## Computed volume per atom and density of crystals that contain oxygen

The values of volume per atom and density in the table come from CHGNet 0.3.0 calculations in the chgnet package on 8 crystals that contain oxygen. The formula alone fixes the mean atomic mass, so the calculations do not affect it.

```
crystal           volume per atom (Å³)  density (g/cm³)  mean atomic mass (u)
Gd2O3 (C2/m)                      14.8              8.1                    72
ZnNi2O4 (spinel)                  10.3              5.7                    35
TiO2 (P4_2/mnm)                   10.7              4.1                    27
FeAsO3 (R3m)                      13.7              4.3                    36
Mn3SO6 (R-3)                      11.0              4.4                    29
TiVO4 (P-42_1m)                   10.5              4.3                    27
NaBiO3 (R-3)                      15.2              6.1                    56
SiSn3O8 (C2/m)                    11.3              6.3                    43
```

At 15.2 Å³, the volume per atom of NaBiO3 exceeds that of every other crystal here, and at 10.3 Å³, the volume per atom of ZnNi2O4 falls below all the rest. Crystals with a higher mean atomic mass mostly have a larger volume per atom as well. ZnNi2O4 and TiO2 run against this tendency: ZnNi2O4 has the higher mean atomic mass of the two (35 u against 27 u), yet its volume per atom, 10.3 Å³, is smaller than that of TiO2, 10.7 Å³.